Defect formation energy and maximum shift of a host atom in point defects in crystals that contain germanium, computed values

This table holds the defect formation energy and maximum shift of a host atom of 10 point defects in crystals that contain germanium. The numbers come from PET-MAD-S 1.6 calculations run in UPET 0.3.1.

| crystal | crystal structure | defect | defect formation energy (eV) | max. shift of a host atom (Å) |
|---|---|---|---|---|
| Si7Ge | Pm | H interstitial, cell of 33 atoms | 1.32 | 0.43 |
| Si3GeSn | R3m | Si vacancy (site 1 of 6), cell of 29 atoms | 3.01 | 1.59 |
| TiPtGe | half-Heusler | Pt-on-Ti antisite, cell of 24 atoms | 3.10 | 0.09 |
| WMoSi2Ge2 | Cmmm | W vacancy, cell of 35 atoms | 2.63 | 0.06 |
| W2Mo2Si5Ge3 | Pm | Mo vacancy (next to 5 Ge and 5 Si), cell of 23 atoms | 3.31 | 0.11 |
| W3Si5Ge | Cm | Si vacancy (site 1 of 5), cell of 26 atoms | 1.82 | 0.16 |
| MoSiGe | I4mm | Ge-on-Si antisite, cell of 27 atoms | 0.57 | 0.03 |
| Si2GeSn | R3m | Ge vacancy, cell of 27 atoms | 1.35 | 0.50 |
| ZnGeP2 | I-42d | Zn-on-P antisite, cell of 32 atoms | 2.06 | 0.20 |
| Ge2SnTe3 | Cm | Ge vacancy (site 1 of 2), cell of 23 atoms | -0.08 | 0.37 |

We find no clear link between defect formation energy and maximum shift of a host atom in this data. The Mo vacancy in W2Mo2Si5Ge3 has the highest defect formation energy in the table, with 3.31 eV. The Ge vacancy in Ge2SnTe3 has the lowest defect formation energy, with -0.08 eV. The defects are neutral. Their energies are for atoms exchanged with the pure elements.